**Crystals of space group Pm-3m, density and lattice parameter a**

This entry lists 6 crystals of space group Pm-3m together with their density and lattice parameter a, which I obtained from revPBE+D3(BJ) calculations in VASP 6.6.1.

```
crystal  density (g/cm³)  a (Å)
Zn3CdF8             5.48   5.19
Ca3PbO              5.17   4.80
Sr3CdF8             4.55   5.77
Ca3SnO              3.90   4.77
Ca3GeO              3.42   4.66
BaCa3O              3.10   5.27
```

The lattice parameter a and the density appear unrelated here.